**Calculated Debye temperature and maximum zone-centre phonon frequency without LO shift of crystals that contain niobium**

This table covers 14 crystals that contain niobium. For each it gives Debye temperature and maximum zone-centre phonon frequency without LO shift, as calculated with MACE-MPA-0 using MACE.

```
crystal      structure  elastic Debye temperature (K)  max. phonon at Γ, no LO shift (cm⁻¹)
TaNbAl2O8          I-4                         463.04                                766.43
HfTi2NbO8         Pmmm                         551.70                                739.71
LaNbAlPbO6       F-43m                         404.92                                732.80
Hf3NbO8           P2/m                         466.56                                721.31
TaNbO4         P-42_1m                         450.82                                665.32
TaNb4N5           C2/m                         390.53                                557.15
HfNb3O8           R-3m                         480.79                                541.14
Zr2Hf4NbN7        C2/m                         494.11                                508.15
NbCr2N3           Immm                         506.95                                482.04
NbIr2MoSi2      Pmn2_1                         396.81                                376.41
Ti2NbSi4Ge2       C222                         613.20                                358.07
TiNbAl4           Amm2                         561.33                                349.44
Nb2W5             C2/m                         361.15                                260.52
NbMo7             C2/m                         438.93                                258.15
```

Sorting these crystals by Debye temperature gives no clear order in maximum zone-centre phonon frequency without LO shift. The maximum zone-centre phonon frequency without LO shift ranges from 258.15 cm⁻¹ for NbMo7 to 766.43 cm⁻¹ for TaNbAl2O8.